**Fermi velocity and formation energy of crystals of two elements**

Below you'll find Fermi velocity and formation energy of 11 crystals of two elements, as calculated with HSE06 in the unnamed code.

| crystal | structure | mean Fermi velocity (×10⁵ m/s) | formation energy (eV/atom) |
|---|---|---|---|
| NiN | zinc blende | 7.053 | 0.86 |
| Ba3Ni | Cmmm | 3.230 | 0.04 |
| AgPt | WC type | 11.182 | −0.07 |
| NbMo3 | Fm-3m | 8.572 | −0.09 |
| TiMo3 | Immm | 6.168 | −0.12 |
| TaPd | P4/nmm | 6.082 | −0.50 |
| TiSi | NiAs type | 6.673 | −0.54 |
| VRe | CsCl type | 4.732 | −0.54 |
| TiPd | P2_1/m | 3.865 | −0.60 |
| AlPd | CsCl type | 11.977 | −1.05 |
| TiPt | P2_1/m | 4.211 | −1.05 |

Fermi velocity and formation energy show no clear relation here.